# Crystals of space group C2 that contain germanium: volume per atom and formation energy

For this table we took 8 crystals of space group C2 that contain germanium and ran HSE06 calculations in the unnamed plane-wave code to get their volume per atom and formation energy.

| crystal | volume per atom (Å³) | formation energy (eV/atom) |
|---|---|---|
| TiNbSi3Ge | 14.6 | -0.546 |
| Hf6Ta2Si2GeC | 17.1 | -0.527 |
| ZrTiSi3Ge | 15.6 | -0.518 |
| TiTaSi3Ge | 14.6 | -0.495 |
| Zn3SiGe2P6 | 19.7 | -0.280 |
| Al2Ga2GeSb2Te | 28.0 | -0.262 |
| Cd2Ge2AsP3 | 23.2 | -0.162 |
| Cd2Ge2As3P | 24.6 | -0.160 |

- Crystals whose formation energy was higher usually had a volume per atom that was larger as well, with some exceptions.
- An exception we marked was TiTaSi3Ge. Its formation energy of -0.495 eV/atom was higher than the -0.527 eV/atom of Hf6Ta2Si2GeC, but its volume per atom of 14.6 Å³ came out smaller than the 17.1 Å³ of Hf6Ta2Si2GeC.
- When we split the table, the 5 crystals that contain silicon averaged a formation energy of -0.473 eV/atom and the rest one of -0.195 eV/atom.